Record of longitudinal speed of sound, minimum optical phonon frequency and estimated Vickers hardness for crystals of space group I-4m2

For 9 crystals of space group I-4m2, the longitudinal speed of sound, minimum optical phonon frequency and estimated Vickers hardness were calculated with MACE-MPA-0 using MACE 0.3.16. The results are tabulated below.

```
crystal	longitudinal speed of sound (km/s)	min. optical phonon at Γ (cm⁻¹)	estimated Vickers hardness (GPa)
Si2Ge	6.4	105.4	7
Al4GaP5	7.5	87.7	7
Al3As2P	6.5	100.6	6
In3AsP2	4.5	60.8	4
In5As2P3	4.4	47.7	4
AlIn2As3	4.3	56.5	4
GaIn4As4P	4.2	46.5	4
In5SbAs4	3.7	39.5	3
In5Sb2As3	3.6	37.1	3
```

The minimum optical phonon frequency ranged from 37.1 cm⁻¹ for In5Sb2As3 up to 105.4 cm⁻¹ for Si2Ge. Crystals with a higher estimated Vickers hardness mostly had a higher minimum optical phonon frequency as well. One case ran the other way: Al4GaP5, with the higher estimated Vickers hardness (7 GPa against 6 GPa for Al3As2P), had a minimum optical phonon frequency of 87.7 cm⁻¹, lower than the 100.6 cm⁻¹ of Al3As2P.